The following table reports calculated values of the change in volume per atom and substitution energy for 17 aluminium-doped crystals, obtained at the PBEsol level in the unnamed plane-wave code.

| crystal | crystal structure | defect | change in volume (%) | substitution energy (eV) |
|---|---|---|---|---|
| W2B | I4/mcm | Al-doped, cell of 24 atoms | 2.925 | 2.3 |
| Ti5Si3 | P6_3/mcm | Al-doped, cell of 48 atoms | 0.554 | 1.6 |
| Nb5Si3 | P6_3/mcm | Al-doped, cell of 32 atoms | 0.616 | 1.3 |
| VCo4Ni3Si4 | Pm | Al-doped, cell of 24 atoms | 1.810 | 0.6 |
| BaSi2 | P4_332 | Al-doped, cell of 48 atoms | 0.587 | 0.5 |
| ScAgGe | P-62m | Al-doped, cell of 54 atoms | 0.080 | 0.3 |
| Co3NiSi8 | C2/m | Al-doped, cell of 36 atoms | 0.643 | 0.2 |
| GaInSb2 | Cm | Al-doped, cell of 32 atoms | -0.025 | 0.1 |
| Sc2GeTe4 | I-4m2 | Al-doped, cell of 35 atoms | -0.460 | -0.1 |
| CdGeAs2 | I-42d | Al-doped, cell of 40 atoms | -0.196 | -0.3 |
| Pd9Sn2Bi | P4/mmm | Al-doped, cell of 24 atoms | -1.494 | -0.5 |
| PdPt3Si4 | Pm | Al-doped, cell of 32 atoms | 0.176 | -0.8 |
| GaCuHg2S4 | I-4 | Al-doped, cell of 32 atoms | -0.680 | -1.0 |
| CdCN2 | R-3m | Al-doped, cell of 32 atoms | -3.013 | -1.4 |
| FeCoNiPt | Pmmm | Al-doped, cell of 32 atoms | 0.605 | -1.5 |
| Ga2InN3 | Cm | Al-doped, cell of 24 atoms | -3.165 | -2.9 |
| ScFeBi2O6 | R3 | Al-doped, cell of 40 atoms | -1.443 | -4.6 |

In most of these crystals a larger change in volume per atom is matched by a higher substitution energy, although this holds as a tendency rather than a rule. A counterexample is provided by Al-doped FeCoNiPt, whose change in volume per atom is larger than that of Al-doped Sc2GeTe4 (0.605 % against -0.460 %) while its substitution energy is lower (-1.5 eV against -0.1 eV). At one end of the range of substitution energies stands Al-doped W2B with 2.3 eV, at the other Al-doped ScFeBi2O6 with -4.6 eV. The defect energies are for neutral defects, with atoms exchanged with the pure elements.